## Values of Young's modulus, elastic constant C33, volume per atom and Debye temperature in crystals of two elements

For 18 crystals of two elements, we calculated the Young's modulus, elastic constant C33, volume per atom and Debye temperature with PBEsol, using VASP. The results are collected in the table below.

```json
[
  {"crystal": "NbC", "structure": "WC type", "Young's modulus (GPa)": 282, "C33 (GPa)": 719.8, "volume per atom (Å³)": 11.3, "elastic Debye temperature (K)": 551.6},
  {"crystal": "BePd2", "structure": "I4/mmm", "Young's modulus (GPa)": 202, "C33 (GPa)": 290.7, "volume per atom (Å³)": 12.1, "elastic Debye temperature (K)": 398.8},
  {"crystal": "Cu2Ir", "structure": "CdI2 type", "Young's modulus (GPa)": 254, "C33 (GPa)": 356.9, "volume per atom (Å³)": 12.5, "elastic Debye temperature (K)": 374.8},
  {"crystal": "NiRu2", "structure": "P-3m1", "Young's modulus (GPa)": 372, "C33 (GPa)": 552.1, "volume per atom (Å³)": 12.6, "elastic Debye temperature (K)": 506.6},
  {"crystal": "Ni3S2", "structure": "R32", "Young's modulus (GPa)": 163, "C33 (GPa)": 238.8, "volume per atom (Å³)": 12.9, "elastic Debye temperature (K)": 449.8},
  {"crystal": "LiPd", "structure": "WC type", "Young's modulus (GPa)": 102, "C33 (GPa)": 138.1, "volume per atom (Å³)": 13.5, "elastic Debye temperature (K)": 329.9},
  {"crystal": "AlRu", "structure": "NiAs type", "Young's modulus (GPa)": 189, "C33 (GPa)": 351.2, "volume per atom (Å³)": 13.8, "elastic Debye temperature (K)": 421.0},
  {"crystal": "MoO3", "structure": "P4/nmm", "Young's modulus (GPa)": 190, "C33 (GPa)": 111.8, "volume per atom (Å³)": 14.0, "elastic Debye temperature (K)": 580.6},
  {"crystal": "Al3Cu", "structure": "R-3m", "Young's modulus (GPa)": 103, "C33 (GPa)": 157.7, "volume per atom (Å³)": 14.8, "elastic Debye temperature (K)": 421.2},
  {"crystal": "NbPt3", "structure": "P6_3/mmc", "Young's modulus (GPa)": 290, "C33 (GPa)": 453.0, "volume per atom (Å³)": 15.4, "elastic Debye temperature (K)": 327.8},
  {"crystal": "MnZn2", "structure": "P4/mmm", "Young's modulus (GPa)": 102, "C33 (GPa)": 163.1, "volume per atom (Å³)": 16.1, "elastic Debye temperature (K)": 327.7},
  {"crystal": "Nb2W3", "structure": "I4/mmm", "Young's modulus (GPa)": 292, "C33 (GPa)": 434.5, "volume per atom (Å³)": 16.3, "elastic Debye temperature (K)": 357.3},
  {"crystal": "Al3Cd", "structure": "P-6m2", "Young's modulus (GPa)": 66, "C33 (GPa)": 103.6, "volume per atom (Å³)": 17.6, "elastic Debye temperature (K)": 296.8},
  {"crystal": "GaP", "structure": "R-3m", "Young's modulus (GPa)": 129, "C33 (GPa)": 188.8, "volume per atom (Å³)": 20.2, "elastic Debye temperature (K)": 432.2},
  {"crystal": "Si9Ge", "structure": "I-4", "Young's modulus (GPa)": 149, "C33 (GPa)": 153.0, "volume per atom (Å³)": 20.3, "elastic Debye temperature (K)": 577.8},
  {"crystal": "ThZn2", "structure": "P6/mmm", "Young's modulus (GPa)": 103, "C33 (GPa)": 87.6, "volume per atom (Å³)": 20.7, "elastic Debye temperature (K)": 244.1},
  {"crystal": "Si2Sn", "structure": "I-4m2", "Young's modulus (GPa)": 108, "C33 (GPa)": 112.8, "volume per atom (Å³)": 24.4, "elastic Debye temperature (K)": 375.9},
  {"crystal": "SrHg2", "structure": "P6/mmm", "Young's modulus (GPa)": 42, "C33 (GPa)": 34.1, "volume per atom (Å³)": 27.8, "elastic Debye temperature (K)": 141.4}
]
```

On the whole, the elastic constant C33 rises with the Young's modulus. The trend does not hold for MoO3 and MnZn2. Although the Young's modulus of MoO3 is higher (190 GPa versus 102 GPa), its elastic constant C33 (111.8 GPa) is lower than that of MnZn2 (163.1 GPa). Looking at the elastic constant C33, the largest value belongs to NbC (719.8 GPa) and the smallest to SrHg2 (34.1 GPa).